**Point defects in crystals that contain silicon and their calculated maximum shift of a host atom and outward shift of the neighbours**

The table below lists the maximum shift of a host atom and outward shift of the neighbours of 11 point defects in crystals that contain silicon, all calculated with Tersoff in LAMMPS.

| crystal | crystal structure | defect | max. shift of a host atom (Å) | mean outward shift of neighbours (Å) |
|---|---|---|---|---|
| SiGe3 | P3m1 | Si-on-Ge antisite (site 6 of 6), cell of 32 atoms | 0.03 | -0.03 |
| Si3C | P3m1 | C vacancy, cell of 35 atoms | 1.83 | -0.25 |
| Si7C | C2/m | Si vacancy (site 5 of 7), cell of 31 atoms | 1.93 | -0.50 |
| Si5C3 | Cm | C-on-Si antisite (next to 3 C), cell of 32 atoms | 0.34 | -0.24 |
| Si3Ge | Cmcm | Si-on-Ge antisite, cell of 32 atoms | 0.04 | -0.03 |
| Si5Ge3 | R3m | Si-on-Ge antisite (site 3 of 3), cell of 32 atoms | 0.04 | -0.03 |
| Si7Ge3 | Imm2 | Si-on-Ge antisite (site 1 of 2), cell of 30 atoms | 0.04 | -0.03 |
| Si2Ge | P-3m1 | Si-on-Ge antisite, +1% biaxial strain in the (0001) plane, cell of 24 atoms | 0.04 | -0.03 |
| SiO2 | I-4 | Si vacancy, cell of 35 atoms | 0.79 | -0.37 |
| SiGe7 | R3m | Ge vacancy (site 1 of 3), +1.6% biaxial strain in the (111) plane, cell of 31 atoms | 0.19 | 0.17 |
| SiGe | Imm2 | Ge vacancy, +1.2% biaxial strain in the (110) plane, cell of 31 atoms | 0.60 | -0.12 |

The Ge vacancy in SiGe7 stands out with the largest outward shift of the neighbours, 0.17 Å, whereas the smallest value, -0.50 Å, is found for the Si vacancy in Si7C. The outward shift of the neighbours tends to run against the maximum shift of a host atom, being smaller for most crystals whose maximum shift of a host atom is larger. A counterexample is the Ge vacancy in SiGe7, whose maximum shift of a host atom (0.19 Å) is larger than that of the Si-on-Ge antisite in SiGe3 (0.03 Å) but whose outward shift of the neighbours (0.17 Å) is larger than the value for the Si-on-Ge antisite in SiGe3 (-0.03 Å). Taken as a group, the 7 crystals that contain germanium average -0.01 Å in outward shift of the neighbours, against -0.34 Å for all other entries.